## Point defects in crystals that contain tellurium: maximum gap near the Fermi level and distance to the site's neighbours

Listed below are 17 point defects in crystals that contain tellurium with their maximum gap near the Fermi level and distance to the site's neighbours, as obtained from PBEsol calculations in GPAW.

| crystal | crystal structure | defect | max. gap near the Fermi level (eV) | mean distance to neighbours (Å) |
|---|---|---|---|---|
| KLiTe | P4/nmm | Na-doped, cell of 24 atoms | 2.33 | 3.422 |
| BeTe | wurtzite | 12.5% Bi | 1.54 | 2.485 |
| Ca4Te3Se | Pm-3m | 12.5% Bi | 1.31 | 3.186 |
| ZnTe | zinc blende | Bi-doped, cell of 32 atoms | 1.03 | 2.632 |
| WTe2 | – | 4.17% I, sheet | 0.97 | 2.746 |
| BiSbTeSe2 | – | I-doped, sheet, cell of 20 atoms | 0.79 | 3.195 |
| MoTeS | – | 14.3% P, sheet | 0.74 | 2.398 |
| Ga2HgTe4 | I-4 | Cd-doped, cell of 35 atoms | 0.73 | 2.778 |
| GeSb2Te4 | – | 6.25% Br, sheet | 0.65 | 3.027 |
| Bi2Sb2Te5Se | – | 10% As, sheet | 0.64 | 2.761 |
| GeBiSbTe4 | – | Si-doped, sheet, cell of 28 atoms | 0.54 | 2.901 |
| InTe | – | 25% Pb, sheet | 0.51 | 2.990 |
| Bi2Te3 | – | 7.14% Si, sheet | 0.42 | 2.845 |
| PbTe | rock salt | Sb-doped, cell of 32 atoms | 0.39 | 3.135 |
| InBi2SbTe6 | – | S-doped, sheet, cell of 20 atoms | 0.37 | 2.657 |
| Ge2TeSe | Cm | 11.1% Sb | 0.29 | 2.872 |
| GeTe | R3m | Sb-doped, cell of 32 atoms | 0.23 | 2.885 |

A relation between distance to the site's neighbours and maximum gap near the Fermi level cannot be made out from these values. The distance to the site's neighbours is largest for Na-doped KLiTe (3.422 Å) and smallest for MoTeS with 14.3% P (2.398 Å).